Maximum zone-centre phonon frequency without LO shift, shear modulus and band gap for a set of crystals of space group C2/m

We calculated the maximum zone-centre phonon frequency without LO shift, shear modulus and band gap for 14 crystals of space group C2/m and collected the results in the table below. The method was PBE, and the program was VASP 6.6.1.

| crystal | max. phonon at Γ, no LO shift (cm⁻¹) | shear modulus (GPa) | band gap (eV) |
|---|---|---|---|
| KYC4 | 1864.42 | 18 | 2.21 |
| Hf2In2O7 | 887.52 | 26 | 2.59 |
| MgHfO3 | 763.92 | 39 | 3.79 |
| Zr3GeO8 | 752.03 | 95 | 2.15 |
| Al4GaN5 | 722.04 | 193 | 3.25 |
| ScAlCu2O4 | 694.25 | 57 | 1.91 |
| AlInCu2O4 | 680.31 | 52 | 0.82 |
| Mg4SiSnO8 | 676.52 | 75 | 2.96 |
| Hf6C5 | 665.67 | 158 | 0.00 |
| YSc5N6 | 629.57 | 144 | 0.00 |
| YScIn2N4 | 560.26 | 87 | 1.69 |
| Ca4TeCI2 | 424.82 | 18 | 0.90 |
| Ti2SiGe | 362.96 | 54 | 0.00 |
| TiNbMo2 | 253.07 | 55 | 0.00 |

Looking down the maximum zone-centre phonon frequency without LO shift column, we found the largest value for KYC4 (1864.42 cm⁻¹) and the smallest for TiNbMo2 (253.07 cm⁻¹). As a rule, a larger band gap went along with a higher maximum zone-centre phonon frequency without LO shift in this table. The rule was a tendency, and it had exceptions. The trend breaks for Al4GaN5 and KYC4. Although the band gap of Al4GaN5 is larger (3.25 eV, compared with 2.21 eV for KYC4), the maximum zone-centre phonon frequency without LO shift of Al4GaN5 is lower (722.04 cm⁻¹, compared with 1864.42 cm⁻¹). Among the crystals, 3 contain yttrium. Their mean maximum zone-centre phonon frequency without LO shift was 1018.08 cm⁻¹, while the others had a mean maximum zone-centre phonon frequency without LO shift of 625.74 cm⁻¹.

Band gaps calculated with PBE are usually smaller than measured ones.